For each of 7 point defects in crystals that contain phosphorus, the table gives the maximum atomic spin moment and gap between filled and empty levels as calculated with PBE0@PBE in GPAW 26.7.0. The atomic positions and cell shapes come from an earlier relaxation with PBEsol.

| crystal | crystal structure | defect | max. spin moment of an atom (μB) | gap between filled and empty levels (eV) |
|---|---|---|---|---|
| CsPH2O4 | P2_1/m | H vacancy (1-fold site), cell of 31 atoms | 0.34 | 2.96 |
| AlPO4 | I-4 | Pb-doped, −1% biaxial strain in the (001) plane, cell of 48 atoms | 0.20 | 2.06 |
| BaLi2MgAsPO8 | P3 | 16.7% Hg | 0.32 | 1.75 |
| In2PO5 | P-1 | As-doped, cell of 32 atoms | 0.25 | 1.48 |
| Si2P2S | Cmc2_1 | P vacancy, cell of 29 atoms | 0.18 | 1.41 |
| ZrPI | – | Zr-on-I antisite, sheet, cell of 36 atoms | 0.24 | 1.27 |
| AlBP2 | – | Si-doped, sheet, cell of 32 atoms | 0.12 | 1.05 |

Crystals with a larger maximum atomic spin moment tend to have a larger gap between filled and empty levels. Counter to this, As-doped In2PO5 combines a larger maximum atomic spin moment than Pb-doped AlPO4 (0.25 μB against 0.20 μB) with a smaller gap between filled and empty levels (1.48 eV against 2.06 eV). Extremes of maximum atomic spin moment: maximum 0.34 μB (the H vacancy in CsPH2O4), minimum 0.12 μB (Si-doped AlBP2). The 4 crystals that contain oxygen have a mean maximum atomic spin moment of 0.28 μB, the remaining ones 0.18 μB.